For 10 crystals that contain phosphorus, the effective hole mass and minimum direct gap given below were obtained from AK13 calculations performed in VASP. The calculations used structures previously relaxed with r2SCAN. The column for mean atomic mass is derived from the formula and does not depend on the calculations.

```
crystal               mean atomic mass (u)  hole mass (mₑ)  minimum direct gap (eV)
In2AsP (I-42d)                        83.9           0.245                      1.1
AlGa2As2P (Imm2)                      57.9           0.284                      2.3
Ga3B2P5 (R3m)                         38.6           0.315                      1.2
AlGa3InP5 (R3m)                       50.6           0.424                      2.0
MgSnAsP (I2_12_12_1)                  62.2           0.438                      2.0
CsBe4P3 (P4/mmm)                      32.7           0.439                      1.4
MgSiAsP (I2_12_12_1)                  39.6           0.454                      2.6
NbRuP (half-Heusler)                  75.0           0.648                      1.7
CsCd4P3 (P4/mmm)                      84.4           0.684                      1.1
ScPO4 (Cmmm)                          23.3           2.368                      2.2
```

Among the entries, the largest effective hole mass belongs to ScPO4, at 2.368 mₑ, and the smallest to In2AsP, at 0.245 mₑ. In this set, effective hole mass and mean atomic mass do not appear to be related in any clear way. MgSnAsP and CsBe4P3 have nearly the same effective hole mass (0.438 mₑ and 0.439 mₑ), but their mean atomic mass differs clearly: 62.2 u against 32.7 u. Calculations of this kind do not establish whether all of these crystals can be made, and some of them exist only on paper.